Surface energy and mean nearest-neighbour distance for a set of films with (110) faces that contain arsenic

The following table contains the surface energy and mean nearest-neighbour distance of 15 films with (110) faces that contain arsenic. All values are calculated, using PET-OMAD-S in UPET.

| crystal | crystal structure | film | surface energy (J/m²) | mean nearest-neighbour distance (Å) |
|---|---|---|---|---|
| LaAs(110) | rock salt | 6.6 Å | 0.97 | 2.986 |
| Sc2Ta2GaAs(110) | F222 | 4.5 Å | 1.66 | 2.681 |
| InAs(110) | zinc blende | 6.4 Å | 0.55 | 2.630 |
| CdSnAs2(110) | I-42d | 8.6 Å | 0.51 | 2.600 |
| AlGeAsSe(110) | P4/mmm | 5.5 Å | 0.25 | 2.537 |
| In2AsP(110) | I-42d | 4.2 Å | 0.53 | 2.529 |
| TaAsP(110) | C2/m | 12.3 Å | 1.56 | 2.528 |
| AlGaInAs3(110) | C222_1 | 16.5 Å | 1.10 | 2.516 |
| Mo5As4(110) | I4/m | 13.5 Å | 1.05 | 2.507 |
| WAs(110) | I4_1md | 7.1 Å | 1.51 | 2.478 |
| LiAsSe2(110) | C2/m | 10.8 Å | 0.15 | 2.456 |
| Ga2InAs3(110) | Cmc2_1 | 8.0 Å | 0.52 | 2.454 |
| AlAs(110) | zinc blende | 6.1 Å | 0.81 | 2.447 |
| GaAs(110) | zinc blende | 8.1 Å | 0.64 | 2.438 |
| CdSiAs2(110) | I-42d | 8.5 Å | 0.59 | 2.408 |

Of the crystals in the table, LaAs(110) has the largest mean nearest-neighbour distance (2.986 Å) and CdSiAs2(110) the smallest (2.408 Å). The surface energy and the mean nearest-neighbour distance do not appear to be related in any clear way here.